For 17 films that contain magnesium, we calculated the ionisation energy, electron affinity, band gap and mean nearest-neighbour distance with PBEsol in VASP 6.6.1, and the results are gathered in the table below.

```json
[
  {"crystal": "Mg5ZnO6(010)", "crystal structure": "Cmmm", "film": "19.0 Å", "ionisation energy (eV)": 4.269, "electron affinity (eV)": 1.9, "band gap (eV)": 2.36, "mean nearest-neighbour distance (Å)": 2.0996},
  {"crystal": "MgSnPbSe3(11-20)", "crystal structure": "P3m1", "film": "8.3 Å", "ionisation energy (eV)": 4.774, "electron affinity (eV)": 3.6, "band gap (eV)": 1.13, "mean nearest-neighbour distance (Å)": 2.6924},
  {"crystal": "MgO(11-20)", "crystal structure": "wurtzite", "film": "6.6 Å", "ionisation energy (eV)": 5.699, "electron affinity (eV)": 2.6, "band gap (eV)": 3.07, "mean nearest-neighbour distance (Å)": 1.9219},
  {"crystal": "MgZn3O4(010)", "crystal structure": "Cm", "film": "4.9 Å", "ionisation energy (eV)": 5.834, "electron affinity (eV)": 4.0, "band gap (eV)": 1.87, "mean nearest-neighbour distance (Å)": 1.8987},
  {"crystal": "Mg6Te5Se(10-10)", "crystal structure": "P-3m1", "film": "7.1 Å", "ionisation energy (eV)": 4.222, "electron affinity (eV)": 3.3, "band gap (eV)": 0.93, "mean nearest-neighbour distance (Å)": 2.6596},
  {"crystal": "MgTe(11-20)", "crystal structure": "wurtzite", "film": "16.0 Å", "ionisation energy (eV)": 5.888, "electron affinity (eV)": 3.3, "band gap (eV)": 2.55, "mean nearest-neighbour distance (Å)": 2.7577},
  {"crystal": "CsMgCl3(10-10)", "crystal structure": "P6_3/mmc", "film": "18.7 Å", "ionisation energy (eV)": 6.225, "electron affinity (eV)": 1.1, "band gap (eV)": 5.16, "mean nearest-neighbour distance (Å)": 2.6959},
  {"crystal": "MgZnHgTe3(11-20)", "crystal structure": "P3m1", "film": "6.7 Å", "ionisation energy (eV)": 5.274, "electron affinity (eV)": 3.8, "band gap (eV)": 1.50, "mean nearest-neighbour distance (Å)": 2.6822},
  {"crystal": "Mg4ZnO5(110)", "crystal structure": "I4/m", "film": "4.7 Å", "ionisation energy (eV)": 4.695, "electron affinity (eV)": 2.8, "band gap (eV)": 1.91, "mean nearest-neighbour distance (Å)": 1.9994},
  {"crystal": "Mg2ZnO3(001)", "crystal structure": "Immm", "film": "13.5 Å", "ionisation energy (eV)": 4.364, "electron affinity (eV)": 2.9, "band gap (eV)": 1.44, "mean nearest-neighbour distance (Å)": 2.0599},
  {"crystal": "MgSiAs2(110)", "crystal structure": "I-42d", "film": "12.6 Å", "ionisation energy (eV)": 5.271, "electron affinity (eV)": 4.3, "band gap (eV)": 0.94, "mean nearest-neighbour distance (Å)": 2.3974},
  {"crystal": "MgCdTeS(11-20)", "crystal structure": "P3m1", "film": "6.5 Å", "ionisation energy (eV)": 5.795, "electron affinity (eV)": 3.8, "band gap (eV)": 2.03, "mean nearest-neighbour distance (Å)": 2.5060},
  {"crystal": "MgHgO2(11-20)", "crystal structure": "P3m1", "film": "5.1 Å", "ionisation energy (eV)": 5.809, "electron affinity (eV)": 4.2, "band gap (eV)": 1.58, "mean nearest-neighbour distance (Å)": 1.9541},
  {"crystal": "MgCdS2(11-20)", "crystal structure": "P3m1", "film": "6.1 Å", "ionisation energy (eV)": 6.216, "electron affinity (eV)": 3.6, "band gap (eV)": 2.58, "mean nearest-neighbour distance (Å)": 2.4182},
  {"crystal": "MgCdSe2(110)", "crystal structure": "I-42d", "film": "6.4 Å", "ionisation energy (eV)": 5.878, "electron affinity (eV)": 3.8, "band gap (eV)": 2.06, "mean nearest-neighbour distance (Å)": 2.5397},
  {"crystal": "MgZnO2(110)", "crystal structure": "P4/mmm", "film": "10.6 Å", "ionisation energy (eV)": 4.555, "electron affinity (eV)": 3.3, "band gap (eV)": 1.26, "mean nearest-neighbour distance (Å)": 2.1113},
  {"crystal": "MgCd2S3(010)", "crystal structure": "Imm2", "film": "12.2 Å", "ionisation energy (eV)": 6.316, "electron affinity (eV)": 4.3, "band gap (eV)": 2.01, "mean nearest-neighbour distance (Å)": 2.4540}
]
```

Knowing the mean nearest-neighbour distance of a crystal here tells us little about its ionisation energy. Although Mg6Te5Se(10-10) and MgZnHgTe3(11-20) share nearly the same mean nearest-neighbour distance, 2.6596 Å and 2.6822 Å, they differ clearly in ionisation energy, which is 4.222 eV for Mg6Te5Se(10-10) and 5.274 eV for MgZnHgTe3(11-20).